## Calculated Fermi velocity and density of states near the Fermi level of crystals that contain oxygen

Calculations with LDA in SIESTA provide the Fermi velocity and density of states near the Fermi level of the 10 crystals that contain oxygen shown in the table below. The geometries were not optimised in this step, having previously been relaxed with PBEsol. The column of mean atomic mass is obtained from the formula of each crystal rather than from the calculations.

| crystal | mean Fermi velocity (×10⁵ m/s) | mean atomic mass (u) | DOS within 0.2 eV of the Fermi level (states/eV per atom) |
|---|---|---|---|
| LiMoO2 (R-3m) | 6.765 | 33.7 | 0.25 |
| CuScO2 (P4/mmm) | 5.390 | 35.1 | 0.28 |
| InCuO2 (P4mm) | 5.804 | 52.6 | 0.28 |
| LiTiO2 (R-3m) | 3.872 | 21.7 | 0.40 |
| LiNiO2 (C2/m) | 1.547 | 24.4 | 0.43 |
| HfFeNO (R3m) | 1.932 | 66.1 | 0.52 |
| MnO (rock salt) | 4.387 | 35.5 | 0.56 |
| NiO (rock salt) | 4.128 | 37.3 | 0.94 |
| MgPdO2 (R-3m) | 1.601 | 40.7 | 1.29 |
| CoO (rock salt) | 1.555 | 37.5 | 2.01 |

In general, the density of states near the Fermi level decreases as the Fermi velocity increases, although the correspondence is not strict. One departure concerns NiO and LiNiO2. With a Fermi velocity of 4.128 ×10⁵ m/s, NiO exceeds LiNiO2 (1.547 ×10⁵ m/s), while its density of states near the Fermi level, at 0.94 states/eV per atom, is higher than that of LiNiO2, at 0.43 states/eV per atom. Another such case is that of MnO and LiTiO2. The Fermi velocity of MnO, 4.387 ×10⁵ m/s, is higher than that of LiTiO2, 3.872 ×10⁵ m/s, whereas the density of states near the Fermi level of MnO (0.56 states/eV per atom) is higher than that of LiTiO2 (0.40 states/eV per atom). Of the crystals listed, CoO has the highest density of states near the Fermi level, at 2.01 states/eV per atom, and LiMoO2 the lowest density of states near the Fermi level, at 0.25 states/eV per atom. For LiNiO2 and CoO the Fermi velocity is practically the same (1.547 ×10⁵ m/s and 1.555 ×10⁵ m/s), whereas the density of states near the Fermi level is not (0.43 states/eV per atom and 2.01 states/eV per atom).